### Computed minimum direct gaps for a set of crystals that contain indium

The following table reports calculated minimum direct gaps for 11 crystals that contain indium. The calculations were made with LDA, and PySCF 2.15.1 was used throughout. Structural relaxation preceded these calculations and was carried out with r2SCAN+D3(BJ). Unlike the other columns, the mean atomic mass requires no calculation, being fixed by the formula.

| crystal | mean atomic mass (u) | minimum direct gap (eV) |
|---|---|---|
| InS (P-6m2) | 73.44 | 0.55 |
| ScInSe3 (P3m1) | 79.34 | 1.15 |
| InS (C2/m) | 73.44 | 1.46 |
| InH2N (P3m1) | 32.71 | 1.80 |
| InSbSe3 (R3m) | 94.70 | 0.64 |
| InS (P6_3/mmc) | 73.44 | 0.57 |
| InTe (P-6m2) | 121.21 | 0.16 |
| InB5N6 (P-62m) | 21.08 | 2.23 |
| ScInTe3 (P3m1) | 108.52 | 0.51 |
| InSe (P-6m2) | 96.90 | 0.16 |
| ScInS3 (P3m1) | 51.19 | 1.55 |

In general, a larger minimum direct gap is accompanied by a lower mean atomic mass, though the relation is not strict. The tendency does not hold for ScInSe3 and InS (P-6m2). With a minimum direct gap of 1.15 eV, ScInSe3 lies above InS (P-6m2) at 0.55 eV, yet the mean atomic mass of ScInSe3 is higher, with 79.34 u against 73.44 u. The series ScInS3 1.55 eV, ScInSe3 1.15 eV, ScInTe3 0.51 eV differs in one element only, taken successively down a group, and the minimum direct gap diminishes with each step.